Point defects in crystals that contain silicon: distance to the site's neighbours and change in volume per atom

Using UPET and PET-OMat-S, the distance to the site's neighbours and change in volume per atom were calculated for 8 point defects in crystals that contain silicon, as listed in the table below.

```
crystal   crystal structure                                           defect  mean distance to neighbours (Å)  change in volume (%)
Si5SnN8                  Pm                                          6.25% O                           1.7576                  -0.5
Ta2Si                  Ibam  6.25% Nb, −1% biaxial strain in the (100) plane                           3.0056                   0.1
NiMoSi         half-Heusler                       Al-doped, cell of 24 atoms                           2.4663                   0.7
Si3Ge3N8                 Cc                        C-doped, cell of 28 atoms                           1.8554                   1.1
Ti4Si3Ge               Pmmm                                         12.5% Nb                           2.8309                   1.4
ZrTiSi2              P2_1/m    25% Zn, +1% biaxial strain in the (100) plane                           2.7060                   1.6
TiNiSi2              P4/mmm                       Zr-doped, cell of 32 atoms                           2.7106                   1.8
TiSiO4                   P2                       Cl-doped, cell of 36 atoms                           2.3727                   2.6
```

The distance to the site's neighbours and the change in volume per atom vary largely independently of each other across the table.